### Table of minimum direct gaps for crystals of space group I4/mcm that contain oxygen

The table lists the minimum direct gaps of 11 crystals of space group I4/mcm that contain oxygen, calculated with HSE06 in the unnamed plane-wave code. All calculations use crystal structures relaxed previously with PBE. The column of mean atomic mass is derived from the formula alone and involves no calculation.

| crystal | mean atomic mass (u) | minimum direct gap (eV) |
|---|---|---|
| LaLuO3 | 72.38 | 4.078 |
| SrHfO3 | 62.82 | 5.725 |
| ScBiO3 | 60.39 | 2.176 |
| LuScO3 | 53.58 | 4.307 |
| LaGaO3 | 51.33 | 5.100 |
| SrSnO3 | 50.87 | 3.099 |
| LaScO3 | 46.37 | 4.710 |
| SrZrO3 | 45.37 | 5.227 |
| LaAlO3 | 42.78 | 5.054 |
| SrTiO3 | 36.70 | 3.358 |
| YScO3 | 36.37 | 4.576 |

Here the mean atomic mass shows no consistent relation to the minimum direct gap.